Below are calculated band gap and mean nearest-neighbour distance for 8 crystals that contain scandium. The calculations used PBEsol and ran in VASP. No calculation went into the mean atomic mass. The formula determines it.

```
crystal    structure  mean atomic mass (u)  band gap (eV)  mean nearest-neighbour distance (Å)
Sc2GeTe4        Cmme                 96.13          0.000                               2.8890
ScCdAg2      Heusler                 93.28          0.000                               2.8794
ScHfSiGe      Pmn2_1                 81.04          0.000                               2.6004
ScAg          P4/nmm                 76.41          0.000                               2.8695
La2Sc3N5        Immm                 48.27          0.000                               2.2824
Y2Sc5N7         R-3m                 35.76          0.000                               2.2798
Mg2ScCuS4       Amm2                 35.67          0.507                               2.3631
Na2LiScF6      Fm-3m                 21.19          6.144                               2.1325
```

Crystals with a larger mean nearest-neighbour distance mostly have a higher mean atomic mass as well. The rule is not strict, though. ScAg and ScHfSiGe go against the trend. The mean nearest-neighbour distance is 2.8695 Å for ScAg and 2.6004 Å for ScHfSiGe. But the mean atomic mass is 76.41 u for ScAg and 81.04 u for ScHfSiGe, so it is lower for ScAg. The mean nearest-neighbour distance ranges from 2.1325 Å for Na2LiScF6 up to 2.8890 Å for Sc2GeTe4. With PBEsol, calculated band gaps usually come out below the measured ones. Not every crystal here may be possible to make. Calculations of this kind cannot settle that, and some of these crystals exist only on paper.